**Crystals of space group Pmn2_1: shear modulus and effective electron mass**

Here we collect 8 crystals of space group Pmn2_1 and list their shear modulus and effective electron mass. All values were calculated with r2SCAN, using the unnamed code.

| crystal | shear modulus (GPa) | electron mass (mₑ) |
|---|---|---|
| GdYSc2O6 | 89 | 2.675 |
| FeAsI | 63 | 1.724 |
| FeTeSe | 87 | 1.424 |
| CsRbPb2Cl6 | 8 | 0.852 |
| YScO3 | 62 | 0.735 |
| CsRbPb2I6 | 6 | 0.546 |
| LiAgCl2 | 5 | 0.444 |
| ZnAg2SnS4 | 18 | 0.154 |

On the whole, shear modulus and effective electron mass move in the same direction here. Crystals with a higher shear modulus mostly show a larger effective electron mass. ZnAg2SnS4 and CsRbPb2I6 run against this: ZnAg2SnS4 has the higher shear modulus (18 GPa against 6 GPa), yet its effective electron mass is smaller (0.154 mₑ against 0.546 mₑ). The effective electron mass runs from 0.154 mₑ for ZnAg2SnS4 up to 2.675 mₑ for GdYSc2O6.